Band gap and mean nearest-neighbour distance of crystals of three elements

The following 13 crystals of three elements are listed with their band gap and mean nearest-neighbour distance, as calculated in VASP with rev-vdW-DF2.

| crystal | band gap (eV) | mean nearest-neighbour distance (Å) |
|---|---|---|
| AlB2N3 (P6_3/mcm) | 3.0 | 1.520 |
| ScB2N3 (P-6m2) | 0.0 | 1.730 |
| WTeO6 (Pmmn) | 0.0 | 1.867 |
| Bi2SeO5 (Aem2) | 2.8 | 1.962 |
| ZrSiC2 (P6_3mc) | 0.8 | 1.979 |
| AlCuS2 (Amm2) | 0.0 | 2.352 |
| Hf2GaC (P6_3/mmc) | 0.0 | 2.429 |
| ReTeS (R3m) | 0.0 | 2.512 |
| W3MoSe8 (P-6m2) | 0.9 | 2.544 |
| InBiS3 (R3m) | 1.0 | 2.681 |
| Sc2Ge2Se5 (P-3m1) | 0.8 | 2.721 |
| WMoTe4 (P-6m2) | 0.7 | 2.734 |
| Ge4Te3Se (Pm) | 0.3 | 2.774 |

For these crystals, band gap and mean nearest-neighbour distance are not related in any evident way.